**Calculated refractive index at 589 nm with excitons and exciton binding energy for crystals that contain fluorine**

Here we compare refractive index at 589 nm with excitons and exciton binding energy for 7 crystals that contain fluorine. The values come from calculations with HSE06+BSE, run in VASP. The structures were relaxed beforehand with HSE06+D3, a different method. The mean atomic mass is not a calculated result. It follows from the formula.

```
crystal,structure,mean atomic mass (u),"refractive index at 589 nm, with excitons",binding energy of the lowest direct exciton (eV)
GeF4,C2/c,29.72,1.430,3.9
SiH3F,P2_1/c,10.02,1.596,2.5
PNF2,Cmc2_1,20.74,1.603,2.3
GeH3F,P2_1/c,18.93,1.668,2.0
AsPN2F4,Cm,26.24,1.682,2.2
AsNF2,Cmc2_1,31.73,1.776,1.8
PbH3F,Pnma,45.84,1.880,1.2
```

There is a tendency here. Crystals with a higher refractive index at 589 nm with excitons mostly show a smaller exciton binding energy. Take AsPN2F4 and GeH3F. AsPN2F4 has the higher refractive index at 589 nm with excitons, 1.682 against 1.668. But its exciton binding energy is larger, 2.2 eV against 2.0 eV. Compare the two ends. PbH3F shows the highest refractive index at 589 nm with excitons, 1.880. GeF4 shows the lowest refractive index at 589 nm with excitons, 1.430.